### Volumes per atom across crystals of space group P4/mmm

Logged here are 8 crystals of space group P4/mmm with their volumes per atom, computed at the PBE level using CP2K. The mean atomic mass given in the table is simply taken from the formula of each crystal.

| crystal | volume per atom (Å³) | mean atomic mass (u) |
|---|---|---|
| BiCl2F | 34.24 | 74.7 |
| SrCaCu2S4 | 21.32 | 47.9 |
| CuRu2 | 15.61 | 88.6 |
| Mg2SO | 14.40 | 24.2 |
| YInN2 | 14.15 | 57.9 |
| SrZnF4 | 13.81 | 38.2 |
| CuRe | 13.56 | 124.9 |
| Nb3Co12W | 11.94 | 73.1 |

No obvious pattern links the volume per atom of these crystals to their mean atomic mass. Of the crystals listed, BiCl2F has the largest volume per atom, at 34.24 Å³, whilst Nb3Co12W has the smallest, at 11.94 Å³.